Table of electron affinity, minimum direct gap and ionisation energy for films that contain mercury

Using VASP with SCAN, we calculated the electron affinity, minimum direct gap and ionisation energy for 8 films that contain mercury. The table shows what came out. The geometries were not relaxed in this step, but earlier with r2SCAN.

| crystal | crystal structure | film | electron affinity (eV) | minimum direct gap (eV) | ionisation energy (eV) |
|---|---|---|---|---|---|
| HgSe(110) | zinc blende | 13.0 Å | 5.06 | 0.400 | 5.456 |
| ZnHgTeSe(11-20) | P3m1 | 12.9 Å | 4.65 | 0.833 | 5.487 |
| Hg3TeS2(11-20) | P3m1 | 8.8 Å | 4.60 | 0.841 | 5.440 |
| Cd2HgS3(11-20) | P3m1 | 8.3 Å | 4.52 | 1.577 | 6.098 |
| Cd2HgTe2Se(11-20) | P3m1 | 6.8 Å | 4.22 | 1.224 | 5.449 |
| CdHgS2(11-20) | R3m | 4.1 Å | 4.13 | 1.863 | 5.989 |
| Cd2HgTeS2(11-20) | P3m1 | 4.3 Å | 3.88 | 1.962 | 5.845 |
| Cd2HgTe2S(010) | Imm2 | 4.5 Å | 3.78 | 1.590 | 5.367 |

As a rule of thumb for this table, the minimum direct gap is smaller in crystals whose electron affinity is larger. Cd2HgS3(11-20) and Cd2HgTe2Se(11-20) go against this. Although Cd2HgS3(11-20) has the larger electron affinity of the two, 4.52 eV against 4.22 eV, its minimum direct gap is larger, 1.577 eV against 1.224 eV. The mean minimum direct gap is 1.643 eV for the 5 crystals that contain cadmium and 0.691 eV for those that do not.